Crystals of space group P-31m, calculated lattice parameters a

We ran PBE+U calculations in VASP 6.6.1 for 10 crystals of space group P-31m. The table shows the resulting lattice parameters a. Note on the mass column: these values come from the formulas, not from the calculations.

```
crystal      a (Å)  mean atomic mass (u)
Mn2Au5O6     5.729                    92
Ni3Ag2Pb2O6  6.163                    69
Cs2In2Fe2O7  5.580                    55
Rb2Co2Ge2O7  5.351                    42
K2In2Fe2O7   5.538                    41
Rb2Co2Si2O7  5.230                    35
K2Mn2Ge2O7   5.407                    34
K2Ni4O7      5.154                    33
K2Fe4O7      5.270                    32
K2Co2Si2O7   5.145                    28
```

The lattice parameter a ranges from 5.145 Å for K2Co2Si2O7 to 6.163 Å for Ni3Ag2Pb2O6. In this table, mean atomic mass and lattice parameter a tend to rise together. The tendency does not hold for Mn2Au5O6 compared with Ni3Ag2Pb2O6. Mn2Au5O6 has the higher mean atomic mass, 92 u against 69 u. Its lattice parameter a of 5.729 Å is still smaller than the 6.163 Å of Ni3Ag2Pb2O6. Among the entries, 5 contain potassium. Their lattice parameter a averages 5.303 Å, while the other crystals average 5.611 Å.